Volume per atom and density for a set of crystals of space group R3m that contain tellurium

The table below gives volume per atom and density for 11 crystals of space group R3m that contain tellurium, calculated with PET-OMAD-S using UPET. Keep in mind that the mean atomic mass is fixed by the formula alone and is not a calculated result.

| crystal | mean atomic mass (u) | volume per atom (Å³) | density (g/cm³) |
|---|---|---|---|
| ZnHg2PbTe4 | 148.02 | 35.233 | 6.976 |
| SnPb4TeSe4 | 139.10 | 28.954 | 7.978 |
| Zn2Hg3Te3Se2 | 127.33 | 29.595 | 7.144 |
| ZnCd3HgTe5 | 124.12 | 33.048 | 6.237 |
| InCuTe2 | 108.39 | 29.565 | 6.088 |
| GaAgTe2 | 108.20 | 30.652 | 5.862 |
| Ge4Te3Se | 94.04 | 25.470 | 6.131 |
| GeSnTeS | 87.75 | 25.145 | 5.795 |
| ZnAlSbTe | 85.43 | 28.565 | 4.966 |
| Ca2Zn3Te3Se2 | 81.70 | 30.314 | 4.476 |
| Mg2Zn2Te3Se | 80.14 | 28.796 | 4.621 |

Of the crystals listed, SnPb4TeSe4 has the highest density (7.978 g/cm³) and Ca2Zn3Te3Se2 the lowest (4.476 g/cm³). Across the table, a higher density tends to go with a higher mean atomic mass. SnPb4TeSe4 and ZnHg2PbTe4 go against this tendency. SnPb4TeSe4 has the higher density of the two (7.978 g/cm³ against 6.976 g/cm³), yet its mean atomic mass (139.10 u) is lower than that of ZnHg2PbTe4 (148.02 u). The lower density of ZnHg2PbTe4 comes from the space its atoms occupy. Its volume per atom is 35.233 Å³, while for SnPb4TeSe4 it is 28.954 Å³, and this outweighs the heavier atoms of ZnHg2PbTe4. A nearly equal density does not mean a similar mean atomic mass. ZnCd3HgTe5 has 6.237 g/cm³ and 124.12 u, Ge4Te3Se has 6.131 g/cm³ and 94.04 u.